This section reports calculated shear modulus and formation energy for 10 crystals that contain fluorine. All values come from PBE+D3(BJ) calculations carried out in the unnamed plane-wave code.

```
crystal   structure  shear modulus (GPa)  formation energy (eV/atom)
Au2IF          Amm2                 7.58                      −0.333
Au2BrF       I4_1md                 5.35                      −0.333
BiSbN2F2       C2/c                37.40                      −0.715
BiAsF10        P4/m                11.79                      −1.857
GePbF8         C2/m                27.45                      −2.038
LiAsF4         C2/m                13.56                      −2.199
ZnSnF6           Pm                15.87                      −2.272
GeSnF8         C2/m                33.28                      −2.325
KYI2F2          R3m                 7.41                      −2.535
Sc2Br3F3         R3                 7.94                      −2.864
```

Within this set, knowing the formation energy of a crystal says little about its shear modulus. Of the crystals listed, BiSbN2F2 has the highest shear modulus, at 37.40 GPa, and Au2BrF the lowest shear modulus, at 5.35 GPa.